### Calculated effective electron mass and minimum direct gap of crystals that contain hydrogen

This table brings together 6 crystals that contain hydrogen and reports their effective electron mass and minimum direct gap, which we compute with LDA in GPAW 26.7.0 with local orbitals. All calculations start from structures that r2SCAN+D3(BJ) had already relaxed. The calculations play no part in the mean atomic mass, which the formula already gives.

| crystal | mean atomic mass (u) | electron mass (mₑ) | minimum direct gap (eV) |
|---|---|---|---|
| H2Se (P4_2nm) | 27.00 | 0.278 | 3.4 |
| H2SO4 (P2_12_12_1) | 14.01 | 0.524 | 6.4 |
| H2S (P4_2nm) | 11.36 | 0.350 | 4.3 |
| H2SeO4 (P2_12_12_1) | 20.71 | 0.609 | 3.6 |
| TeH2O4 (P2_12_12_1) | 27.66 | 0.581 | 1.7 |
| H2O (P4_2nm) | 6.00 | 0.442 | 5.5 |

The table shows a tendency for the minimum direct gap to decrease as the mean atomic mass increases. One exception involves H2SO4 and H2S. Although H2SO4 has the higher mean atomic mass, with 14.01 u against 11.36 u, its minimum direct gap of 6.4 eV is larger than that of H2S, 4.3 eV.